Calculated work function, density of states near the Fermi level and mean nearest-neighbour distance of films that contain gallium

The following values of work function, density of states near the Fermi level and mean nearest-neighbour distance were obtained from PBEsol calculations in GPAW for 6 films that contain gallium.

```
crystal           crystal structure   film  work function (eV)  DOS within 0.2 eV of the Fermi level (states/eV per atom)  mean nearest-neighbour distance (Å)
Ga5W2(100)                   P4/mbm  4.5 Å                 4.4                                                        0.4                               2.5148
AlGa(010)                        Cm  8.9 Å                 4.0                                                        0.5                               2.7625
SrAl2GaAs(11-20)               P3m1  6.4 Å                 3.8                                                        0.5                               2.6782
CaGa(100)                      Cmcm  7.9 Å                 3.1                                                        0.6                               2.8410
SrAl2Ga2(010)                  Imm2  6.7 Å                 3.9                                                        0.5                               2.7622
Ga4In2Au3(10-10)              P-3m1  7.7 Å                 4.3                                                        0.4                               2.6205
```

As a general tendency, the work function is smaller where the density of states near the Fermi level is higher.